**Computed surface energy and mean nearest-neighbour distance for films with (110) faces**

This table holds calculated surface energy and mean nearest-neighbour distance for 11 films with (110) faces, obtained with MACE-MPA-0 in MACE 0.3.16.

| crystal | crystal structure | film | surface energy (J/m²) | mean nearest-neighbour distance (Å) |
|---|---|---|---|---|
| Li(110) | fcc | 7.6 Å | 0.49 | 2.906 |
| Zr2Cu(110) | I4/mmm | 9.0 Å | 1.59 | 2.750 |
| InP(110) | zinc blende | 8.3 Å | 0.56 | 2.535 |
| RuSi(110) | CsCl type | 8.2 Å | 1.73 | 2.503 |
| Zn2GaNi3(110) | P4/mmm | 5.9 Å | 1.38 | 2.464 |
| GaAs(110) | zinc blende | 6.1 Å | 0.58 | 2.459 |
| NiCu3Ru(110) | I4mm | 3.6 Å | 1.67 | 2.415 |
| AlP(110) | zinc blende | 9.7 Å | 0.86 | 2.338 |
| ZnCdO2(110) | P4/mmm | 6.9 Å | 0.40 | 2.204 |
| TiTaC2(110) | P4/mmm | 4.4 Å | 2.15 | 2.076 |
| ZnF2(110) | rutile | 13.3 Å | 0.39 | 2.026 |

The lowest surface energy in the table belonged to ZnF2(110) (0.39 J/m²), the highest to TiTaC2(110) (2.15 J/m²). We saw no clear link between the mean nearest-neighbour distance and the surface energy of these crystals. A close match in mean nearest-neighbour distance between Zn2GaNi3(110) and GaAs(110), 2.464 Å and 2.459 Å, did not carry over to the surface energy, which was 1.38 J/m² and 0.58 J/m².